Calculations with LDA in VASP 6.6.1 supplied the maximum shift of a host atom and density of states near the Fermi level of the 6 point defects in crystals that contain tellurium shown in the table.

```json
[
  {"crystal": "PdTeSe", "crystal structure": "P3m1", "defect": "Te vacancy, cell of 26 atoms", "max. shift of a host atom (Å)": 0.086, "DOS within 0.4 eV of the Fermi level (states/eV per atom)": 0.48},
  {"crystal": "PdPTe", "crystal structure": "Cm", "defect": "Te vacancy, cell of 23 atoms", "max. shift of a host atom (Å)": 0.226, "DOS within 0.4 eV of the Fermi level (states/eV per atom)": 0.43},
  {"crystal": "Bi2TeO2", "crystal structure": "I4/mmm", "defect": "Bi vacancy, cell of 24 atoms", "max. shift of a host atom (Å)": 0.183, "DOS within 0.4 eV of the Fermi level (states/eV per atom)": 0.33},
  {"crystal": "ZrSnTe", "crystal structure": "P4/nmm", "defect": "Te-on-Zr antisite, cell of 24 atoms", "max. shift of a host atom (Å)": 0.156, "DOS within 0.4 eV of the Fermi level (states/eV per atom)": 0.32},
  {"crystal": "GaAuTe2", "crystal structure": "P3m1", "defect": "Te vacancy (next to 1 Au and 3 Ga), cell of 35 atoms", "max. shift of a host atom (Å)": 0.806, "DOS within 0.4 eV of the Fermi level (states/eV per atom)": 0.30},
  {"crystal": "Li5ScTeN2", "crystal structure": "P4/mmm", "defect": "Sc interstitial, cell of 37 atoms", "max. shift of a host atom (Å)": 0.782, "DOS within 0.4 eV of the Fermi level (states/eV per atom)": 0.20}
]
```

The Te vacancy in GaAuTe2 shows the largest maximum shift of a host atom in the table (0.806 Å), while the Te vacancy in PdTeSe shows the smallest maximum shift of a host atom (0.086 Å). Where the maximum shift of a host atom is larger, the density of states near the Fermi level is usually lower. One departure from the trend concerns the Te vacancy in PdPTe and the Te-on-Zr antisite in ZrSnTe. The maximum shift of a host atom is 0.226 Å for the Te vacancy in PdPTe and 0.156 Å for the Te-on-Zr antisite in ZrSnTe, while the density of states near the Fermi level is 0.43 states/eV per atom and 0.32 states/eV per atom respectively, so the density of states near the Fermi level of the Te vacancy in PdPTe is higher.